This entry gives formation energy and minimum direct gap for 8 crystals of space group R3m. The values come from PBE calculations in VASP. Mean atomic mass does not depend on the calculations. The formula fixes it.

| crystal | mean atomic mass (u) | formation energy (eV/atom) | minimum direct gap (eV) |
|---|---|---|---|
| LiScS2 | 29 | -1.524 | 2.6 |
| MgCd4S5 | 63 | -0.788 | 1.3 |
| InBSbP | 70 | 0.119 | 0.5 |
| CuAsSe2 | 74 | -0.034 | 0.7 |
| Zn2Pb3Se2S3 | 101 | -0.464 | 0.4 |
| Y2Ni2BiSb | 104 | -0.802 | 1.0 |
| ZnPbTe2 | 132 | -0.306 | 1.4 |
| LuTlTeSe | 146 | -1.170 | 1.7 |

A higher formation energy mostly goes with a smaller minimum direct gap in this table. Compare CuAsSe2 with Zn2Pb3Se2S3. CuAsSe2 has the higher formation energy (-0.034 eV/atom against -0.464 eV/atom), but its minimum direct gap is larger (0.7 eV against 0.4 eV).

ZnPbTe2 against Y2Ni2BiSb is likewise an exception. Formation energy: -0.306 eV/atom for ZnPbTe2, -0.802 eV/atom for Y2Ni2BiSb. Minimum direct gap: 1.4 eV for ZnPbTe2, 1.0 eV for Y2Ni2BiSb. So ZnPbTe2 has the higher formation energy but the larger minimum direct gap. For minimum direct gap, the top value is 2.6 eV, for LiScS2. The bottom value is 0.4 eV, for Zn2Pb3Se2S3.